# Crystals of two elements: computed density and density of states near the Fermi level

r2SCAN calculations with VASP 6.6.1 were performed for 11 crystals of two elements, and the resulting density and density of states near the Fermi level are given in the table. The values of the mean atomic mass are derived from the composition alone and are not results of the calculations.

| crystal | mean atomic mass (u) | density (g/cm³) | DOS within 0.2 eV of the Fermi level (states/eV per atom) |
|---|---|---|---|
| TiIr (CsCl type) | 120.0 | 13.286 | 1.7 |
| TiTa7 (P2/m) | 164.3 | 15.172 | 1.4 |
| Zr2Ir (I4/mcm) | 124.9 | 10.166 | 1.0 |
| CuS (R3m) | 47.8 | 4.609 | 0.8 |
| IrMo (WC type) | 144.1 | 16.153 | 0.7 |
| LaPb3 (Cu3Au type) | 190.1 | 10.425 | 0.6 |
| TaMo7 (C2/m) | 106.6 | 11.097 | 0.5 |
| LiBi (CsCl type) | 108.0 | 7.707 | 0.3 |
| InS (NiAs type) | 73.4 | 5.419 | 0.3 |
| MoB2 (R-3m) | 39.2 | 7.118 | 0.3 |
| Ge5Sn3 (Pm) | 89.9 | 5.465 | 0.1 |

Crystals with a higher mean atomic mass tend to show a higher density as well. This tendency is not followed by Zr2Ir and TaMo7. Although the mean atomic mass of Zr2Ir is higher (124.9 u against 106.6 u), its density of 10.166 g/cm³ is lower than the 11.097 g/cm³ of TaMo7. More room per atom (20.4 Å³ against 15.9 Å³) explains why Zr2Ir is less dense than TaMo7, in spite of the heavier atoms of Zr2Ir. The highest density is found for IrMo (16.153 g/cm³), the lowest for CuS (4.609 g/cm³). For the 3 crystals that contain iridium, the density averages 13.202 g/cm³, against 8.377 g/cm³ for all other entries.